# A survey of minimum optical phonon frequency and formation energy in crystals that contain tellurium

For 13 crystals that contain tellurium, the minimum optical phonon frequency and formation energy were calculated with r2SCAN+rVV10, using the unnamed code. The results are collected in the table that follows.

| crystal | min. optical phonon at Γ (cm⁻¹) | formation energy (eV/atom) |
|---|---|---|
| Zn2TeSe (P3m1) | 46 | -0.64 |
| Sc2PbTe4 (R-3m) | 41 | -1.11 |
| BiSb3Te2Se4 (Cm) | 39 | -0.26 |
| W3Te5S (Cm) | 35 | -0.21 |
| Pt2TeSe2S (P3m1) | 32 | -0.41 |
| PtMoTe4 (P-6m2) | 25 | -0.16 |
| MoTe2 (P6_3/mmc) | 24 | -0.31 |
| LaBiTe2O (P4/nmm) | 20 | -1.74 |
| In4TeSe2S (P3m1) | 18 | -0.60 |
| Mo4Te3Se3S2 (P3m1) | 16 | -0.62 |
| InTe (P6_3/mmc) | 16 | -0.44 |
| GeBi4Te7 (P-3m1) | 12 | -0.22 |
| Zr4Te3Se3S2 (P3m1) | 11 | -1.29 |

No consistent connection between formation energy and minimum optical phonon frequency can be read from these values. The minimum optical phonon frequency ranges from 11 cm⁻¹ for Zr4Te3Se3S2 to 46 cm⁻¹ for Zn2TeSe.